For 15 crystals that contain hafnium, this entry gives volume per atom and density as obtained from PBE calculations in VASP. The mean atomic mass is not a calculated result. It follows from the chemical formula.

```
crystal,volume per atom (Å³),mean atomic mass (u),density (g/cm³)
HfTi2S4 (P-3m1),19.1,57.5,4.99
HfN2 (fluorite),11.6,68.8,9.88
Hf2F3 (P-3m1),14.2,82.8,9.65
Sr2HfF3 (P6/mmm),21.4,68.5,5.31
Hf3F2 (Pm-3m),18.4,114.7,10.33
HfBr (rock salt),21.6,129.2,9.93
Hf3C4 (P1),14.2,83.4,9.71
Hf2TiB2 (P6/mmm),16.3,85.3,8.71
Hf3C (P6_3/mmc),17.1,136.9,13.33
HfSn2Se6 (R-3),30.9,98.9,5.31
LiHf2O2 (P-3m1),16.2,79.2,8.11
HfNb3F (Pm-3m),17.1,95.2,9.25
HfSi7 (P-43m),22.5,46.9,3.46
HfOs3W (Pm-3m),20.7,186.6,14.98
SrHfO (P-6m2),25.8,94.0,6.06
```

HfOs3W shows the highest density in the table (14.98 g/cm³), while HfSi7 shows the lowest (3.46 g/cm³). A higher density goes, on the whole, with a higher mean atomic mass. HfN2 runs against this tendency: its density of 9.88 g/cm³ is higher than that of HfSn2Se6 (5.31 g/cm³), yet its mean atomic mass, 68.8 u, is lower than the 98.9 u of HfSn2Se6. The lower density of HfSn2Se6 compared with HfN2, despite its heavier atoms, comes from the volume per atom, which is 30.9 Å³ for HfSn2Se6 and 11.6 Å³ for HfN2. Since density is the mean atomic mass divided by this volume, the volume difference decides the result.